Calculated values of band gap, electron affinity and ionisation energy for 9 films with (100) faces follow. All runs used PBE0@PBE in GPAW 26.7.0. All calculations use structures relaxed earlier with PBEsol.

\begin{tabular}{lrrrrr}
\hline
crystal & crystal structure & film & band gap (eV) & electron affinity (eV) & ionisation energy (eV) \\
\hline
RbPC2N2(100) & – & 9 Å, P at the surface & 4.533 & 1.5 & 6.06 \\
AlBN2(100) & Pmn2\_1 & 9.9 Å & 4.782 & 1.6 & 6.35 \\
K2PtH4(100) & I4/mmm & 14.2 Å & 4.457 & 1.9 & 6.35 \\
K2S3(100) & Cmc2\_1 & 10.7 Å & 3.244 & 2.6 & 5.80 \\
SiGe(100) & I-4m2 & 5.9 Å, H-capped & 2.780 & 2.6 & 5.41 \\
GaAlN2(100) & P-4m2 & 14.1 Å & 4.141 & 2.9 & 7.02 \\
LiSbBr2F2(100) & Pmn2\_1 & 5.9 Å & 3.991 & 3.0 & 7.04 \\
Ga3SbAs2(100) & Imm2 & 8.3 Å & 2.135 & 3.4 & 5.49 \\
SnSiO4(100) & Pmn2\_1 & 4.4 Å & 2.078 & 6.5 & 8.55 \\
\hline
\end{tabular}

The largest electron affinity belongs to SnSiO4(100), the smallest to RbPC2N2(100). Electron affinity and band gap mostly move in opposite directions here. LiSbBr2F2(100) runs against this: its electron affinity is larger than that of SiGe(100) (3.0 eV against 2.6 eV), but its band gap is larger (3.991 eV against 2.780 eV). The 3 crystals that contain nitrogen have a mean electron affinity of 2.0 eV, the others one of 3.3 eV.